This table covers 7 films with (11-20) faces. Their electron affinity, surface energy and mean nearest-neighbour distance were calculated in VASP 6.6.1 at the PBEsol level.

| crystal | crystal structure | film | electron affinity (eV) | surface energy (J/m²) | mean nearest-neighbour distance (Å) |
|---|---|---|---|---|---|
| HgZnTe2(11-20) | R3m | 4.4 Å | 3.57 | 0.19 | 2.615 |
| Mg2PCl(11-20) | P-6m2 | 9.0 Å | 3.28 | 0.20 | 2.569 |
| CdS(11-20) | wurtzite | 10.3 Å | 4.33 | 0.39 | 2.484 |
| MgCdSeS(11-20) | P3m1 | 8.3 Å | 3.93 | 0.40 | 2.465 |
| InBP2(11-20) | R3m | 3.6 Å | 4.23 | 0.25 | 2.036 |
| NaSbO3(11-20) | R-3 | 8.0 Å | 4.98 | 1.14 | 2.024 |
| GaInN2(11-20) | P3m1 | 8.4 Å | 4.71 | 1.38 | 1.956 |

The largest electron affinity in the table belongs to NaSbO3(11-20) (4.98 eV), the smallest to Mg2PCl(11-20) (3.28 eV). Broadly, a larger electron affinity goes with a higher surface energy in this set. Compare HgZnTe2(11-20) and Mg2PCl(11-20): HgZnTe2(11-20) has the larger electron affinity, 3.57 eV against 3.28 eV, yet its surface energy of 0.19 J/m² is lower than the 0.20 J/m² found for Mg2PCl(11-20).